We start from a table of 8 films that contain aluminium. For each one it gives the work function and density of states near the Fermi level, as calculated with PBE+D3(BJ) in VASP. A relaxation with PBE preceded these calculations and provided the crystal structures.

```
crystal       crystal structure    film  work function (eV)  DOS within 0.2 eV of the Fermi level (states/eV per atom)
Li9Al4(100)                 P-1  13.0 Å               3.683                                                       0.41
LiAl3(311)           Cu3Au type  12.1 Å               3.976                                                       0.36
Li3Al2(0001)               R-3m   4.7 Å               2.787                                                       0.58
Al2In(10-10)          CdI2 type  15.9 Å               3.839                                                       0.45
GaAlAs2(110)             P4/mmm  13.4 Å               4.654                                                       0.60
AlCu(001)                  Pmmn  10.3 Å               4.209                                                       0.36
NaAlGe(100)              P4/nmm  10.5 Å               3.495                                                       0.18
AlCuH4(100)                Cmmm   8.8 Å               4.211                                                       0.10
```

The work function does not follow the density of states near the Fermi level in any clear way for these crystals. The highest density of states near the Fermi level in the table is that of GaAlAs2(110), at 0.60 states/eV per atom. At the other end stands AlCuH4(100), with 0.10 states/eV per atom.